Calculated band gaps of crystals of space group P-4m2 that contain nitrogen

WC calculations in Elk 10.4.9 give the band gaps of the 6 crystals of space group P-4m2 that contain nitrogen listed here. These calculations use structures previously relaxed with PBEsol. Mean atomic masses are taken from the formulas, not from the calculations.

```
crystal   mean atomic mass (u)  band gap (eV)
GaAlN2                    31.2           2.77
ScInN2                    46.9           1.24
AlBN2                     16.5           2.97
InBN2                     38.4           0.77
GaInN2                    53.1           0.28
CsLiSnN2                  57.3           0.56
```

At 2.97 eV, the band gap of AlBN2 is the largest in the table. At 0.28 eV, that of GaInN2 is the smallest. Band gap and mean atomic mass tend to move in opposite directions, a larger band gap mostly paired with a lower mean atomic mass. Compare ScInN2 with InBN2: band gap 1.24 eV against 0.77 eV, mean atomic mass 46.9 u against 38.4 u. The band gap of ScInN2 is larger, and still its mean atomic mass is higher. For the 3 crystals that contain indium, the mean band gap is 0.76 eV. For the rest it is 2.10 eV.

Band gaps calculated with WC are usually smaller than measured ones.